Surface energy and density of states near the Fermi level of films with (110) faces

Here we compare surface energy and density of states near the Fermi level for 14 films with (110) faces. The values come from calculations with PBEsol, run in Quantum ESPRESSO.

| crystal | crystal structure | film | surface energy (J/m²) | DOS within 0.2 eV of the Fermi level (states/eV per atom) |
|---|---|---|---|---|
| TaW3(110) | Fm-3m | 6.7 Å | 3.553 | 1.00 |
| CoNiRu2(110) | Pmmm | 8.4 Å | 2.520 | 1.37 |
| Al4CoPtRu2(110) | P4/mmm | 8.4 Å | 2.208 | 0.69 |
| MoSiGe(110) | I4mm | 11.5 Å | 2.202 | 0.54 |
| MoAs(110) | I4_1md | 8.2 Å | 1.793 | 0.99 |
| Al4Ni3Pt(110) | P4/mmm | 8.2 Å | 1.618 | 0.43 |
| Al2CuRh(110) | P4/mmm | 8.4 Å | 1.607 | 0.43 |
| LiAl2Rh(110) | Heusler | 10.6 Å | 1.515 | 0.42 |
| MnNi2Sn(110) | Heusler | 4.2 Å | 1.487 | 0.72 |
| AlCu2Ag2(110) | I4mm | 4.2 Å | 1.277 | 0.48 |
| ScBi(110) | rock salt | 14.7 Å | 1.038 | 0.31 |
| Sn(110) | I4_1/amd | 6.2 Å | 0.736 | 0.95 |
| InCd(110) | P4/nmm | 8.9 Å | 0.528 | 0.42 |
| Cd(110) | I4/mmm | 13.6 Å | 0.364 | 0.30 |

At the top of the range is CoNiRu2(110), with the highest density of states near the Fermi level: 1.37 states/eV per atom. At the bottom is Cd(110), with 0.30 states/eV per atom. Surface energy and density of states near the Fermi level tend to move together. Where the surface energy is higher, the density of states near the Fermi level is mostly higher. Not every crystal fits. Al4Ni3Pt(110) has a higher surface energy than Sn(110) (1.618 J/m² against 0.736 J/m²), but a lower density of states near the Fermi level (0.43 states/eV per atom against 0.95 states/eV per atom).